Using VASP 6.6.1, the band gap, formation energy, mean nearest-neighbour distance and effective hole mass of the 13 crystals that contain gallium collected in this table were computed with r2SCAN.

| crystal | structure | band gap (eV) | formation energy (eV/atom) | mean nearest-neighbour distance (Å) | hole mass (mₑ) |
|---|---|---|---|---|---|
| Al3GaSb2As2 | P3m1 | 0.36 | -0.363 | 2.5177 | 0.217 |
| Sc3Ga5N8 | P3m1 | 2.45 | -1.070 | 1.9782 | 0.691 |
| Al5Ga3P4N4 | P1 | 0.69 | -0.722 | 2.0315 | 0.463 |
| Ga2BiSe4 | P4/nnc | 2.37 | -0.637 | 2.5031 | 0.819 |
| Al10GaInAs12 | Amm2 | 1.70 | -0.591 | 2.4593 | 0.267 |
| Ga2Te2Se | Cc | 1.59 | -0.500 | 2.4783 | 0.361 |
| GaInS2 | I222 | 0.35 | -0.554 | 2.5397 | 0.534 |
| YGaO3 | Pnma | 4.73 | -3.047 | 2.0345 | 1.214 |
| Al5GaSb5As | Pmm2 | 1.03 | -0.297 | 2.6034 | 0.261 |
| Al3Ga2InSb6 | Pm | 0.85 | -0.235 | 2.6754 | 0.142 |
| Al3GaPN3 | Cm | 0.75 | -1.006 | 1.9589 | 0.366 |
| Al3Ga2InP6 | Pm | 1.76 | -0.594 | 2.3727 | 0.329 |
| Ga2CuPSe2 | I-4m2 | 0.56 | -0.548 | 2.3796 | 0.243 |

There is a general tendency for the formation energy to be higher where the mean nearest-neighbour distance is larger. This does not hold for Ga2BiSe4 compared with Ga2CuPSe2. With a larger mean nearest-neighbour distance, 2.5031 Å versus 2.3796 Å, Ga2BiSe4 nonetheless has a lower formation energy, -0.637 eV/atom versus -0.548 eV/atom. Despite nearly equal mean nearest-neighbour distance (2.0315 Å for Al5Ga3P4N4, 2.0345 Å for YGaO3), these two crystals differ clearly in formation energy (-0.722 eV/atom and -3.047 eV/atom).